Films that contain aluminium: mean nearest-neighbour distance and surface energy

What we had here were 12 films that contain aluminium, and for each of them we calculated the mean nearest-neighbour distance and surface energy with MACE-MPA-0, using MACE.

```
crystal            crystal structure    film  mean nearest-neighbour distance (Å)  surface energy (J/m²)
Al3Rh(111)                Cu3Au type   8.9 Å                               2.5947                    0.8
Al6Ni(11-20)                    R-3m   4.2 Å                               2.6532                    1.1
AlFe2Co(110)                  P4/mmm   7.7 Å                               2.4298                    2.0
ZnAl2(001)                      Immm   8.5 Å                               2.7794                    0.8
ScAlO3(001)                     Pnma   9.8 Å                               1.9264                    1.6
AlGaIn2Sb4(11-20)               P3m1   6.7 Å                               2.7235                    0.4
Al2Cu(101)                    I4/mcm   9.4 Å                               2.5104                    1.0
AlIn2SbP2(100)                  Imm2  10.5 Å                               2.5094                    0.5
VAlC2(10-10)                  P6_3mc  11.4 Å                               1.9327                    1.7
Al3CoCu(11-20)                  P3m1   4.0 Å                               2.4089                    1.4
AlGa4Sb5(100)                   Imm2   6.6 Å                               2.6448                    0.4
AlIn4SbP4(010)                    Cm   4.2 Å                               2.4725                    0.5
```

- As a tendency rather than a strict rule, the crystals with the higher surface energies had the smaller mean nearest-neighbour distances.
- Take Al6Ni(11-20) and AlIn4SbP4(010). Al6Ni(11-20) had a higher surface energy (1.1 J/m² vs. 0.5 J/m²) but a larger mean nearest-neighbour distance (2.6532 Å vs. 2.4725 Å), which went against the trend.
- For mean nearest-neighbour distance, the range ran from 1.9264 Å for ScAlO3(001) up to 2.7794 Å for ZnAl2(001).